For 6 films that contain selenium, the electron affinity, ionisation energy and minimum direct gap were calculated with PBEsol+D3(BJ) using GPAW, and the results are collected below. Each crystal structure had first been relaxed with PBEsol, and these calculations build on that.

| crystal | crystal structure | film | electron affinity (eV) | ionisation energy (eV) | minimum direct gap (eV) |
|---|---|---|---|---|---|
| TlAgSe2(11-20) | R3m | 6.5 Å | 5.06 | 5.277 | 0.216 |
| InSe(001) | Pnnm | 6.2 Å | 4.69 | 5.356 | 0.726 |
| InAgSe2(100) | P4/nmm | 7.9 Å | 4.48 | 4.647 | 0.351 |
| ZnBe3Cd2Te3Se3(10-10) | P31m | 12.2 Å | 3.71 | 5.466 | 1.758 |
| MgZn2SeS2(11-20) | P3m1 | 5.9 Å | 3.46 | 5.982 | 2.530 |
| LiInSe2(110) | I-42d | 4.2 Å | 3.43 | 5.807 | 2.568 |

Crystals with a larger electron affinity mostly have a smaller minimum direct gap. InSe(001) does not fit this tendency. Its electron affinity is larger than that of InAgSe2(100) (4.69 eV against 4.48 eV), yet its minimum direct gap is larger (0.726 eV against 0.351 eV). The largest minimum direct gap belongs to LiInSe2(110), and the smallest to TlAgSe2(11-20).